The table below lists the calculated density, transverse speed of sound, mean nearest-neighbour distance and bulk modulus of 7 crystals that contain oxygen. All values were obtained with PBEsol+U in VASP.

| crystal | density (g/cm³) | transverse speed of sound (km/s) | mean nearest-neighbour distance (Å) | bulk modulus (GPa) |
|---|---|---|---|---|
| PbTiO3 (cubic perovskite) | 8.19 | 3.479 | 2.14 | 185.9 |
| Ba2ZnTeO6 (Fm-3m) | 7.10 | 2.870 | 2.15 | 131.0 |
| NiO (rock salt) | 7.09 | 3.915 | 2.06 | 206.2 |
| BaSrZnTeO6 (F-43m) | 6.73 | 3.164 | 2.13 | 135.3 |
| Sr2ZnTeO6 (Fm-3m) | 6.34 | 3.447 | 2.11 | 140.3 |
| TiSiO4 (I-4m2) | 3.78 | 4.923 | 1.80 | 210.4 |
| MgO (rock salt) | 3.59 | 5.964 | 2.10 | 161.1 |

The bulk modulus and the transverse speed of sound tend to rise together: a higher bulk modulus usually comes with a higher transverse speed of sound. Against this trend, NiO has a higher bulk modulus than MgO (206.2 GPa versus 161.1 GPa), and still the transverse speed of sound of NiO is lower: 3.915 km/s against 5.964 km/s. Of all entries, Ba2ZnTeO6 shows the lowest transverse speed of sound, 2.870 km/s, and MgO the highest, 5.964 km/s. The mean transverse speed of sound is 4.570 km/s for the crystals outside the group of 3 that contain tellurium, and 3.160 km/s within that group.